# Calculated values of density of states near the Fermi level and Fermi velocity for a set of crystals of two elements

Each row below is one of 18 crystals of two elements, with its density of states near the Fermi level and Fermi velocity as calculated by FLEUR using PBE. The structures used here were relaxed beforehand with PBEsol.

| crystal | structure | DOS within 0.2 eV of the Fermi level (states/eV per atom) | mean Fermi velocity (×10⁵ m/s) |
|---|---|---|---|
| TaAl | P4/mmm | 0.366 | 5.8 |
| TaAl | C2/m | 0.546 | 4.1 |
| MnZn | CsCl type | 0.493 | 2.9 |
| LuAl3 | Cu3Au type | 0.316 | 7.9 |
| RhSn | NiAs type | 0.371 | 7.8 |
| InHg | R-3m | 0.392 | 12.8 |
| TiMo | Cmmm | 1.137 | 4.6 |
| LaMg3 | Fm-3m | 0.483 | 5.8 |
| NiTe | NiAs type | 0.595 | 4.9 |
| Hf2Au | I4/mmm | 0.364 | 5.0 |
| Hf3Nb | Pmm2 | 0.932 | 3.5 |
| TaW3 | Cmmm | 0.373 | 7.5 |
| ZrNb | P2_1/m | 1.450 | 3.2 |
| LiAg | I4_1/amd | 0.319 | 8.9 |
| InTe | rock salt | 0.462 | 10.0 |
| Cu3Sn | Fm-3m | 0.211 | 12.4 |
| TiCo | WC type | 1.342 | 2.3 |
| MgAu | R-3m | 0.330 | 10.5 |

The Fermi velocity mostly runs against the density of states near the Fermi level: when the density of states near the Fermi level is higher, the Fermi velocity is usually lower. An example that goes the other way: the density of states near the Fermi level of InHg (0.392 states/eV per atom) is higher than that of LuAl3 (0.316 states/eV per atom), and still InHg has a higher Fermi velocity, 12.8 ×10⁵ m/s compared with 7.9 ×10⁵ m/s. Among the crystals in the table, ZrNb has the highest density of states near the Fermi level at 1.450 states/eV per atom, and Cu3Sn has the lowest at 0.211 states/eV per atom.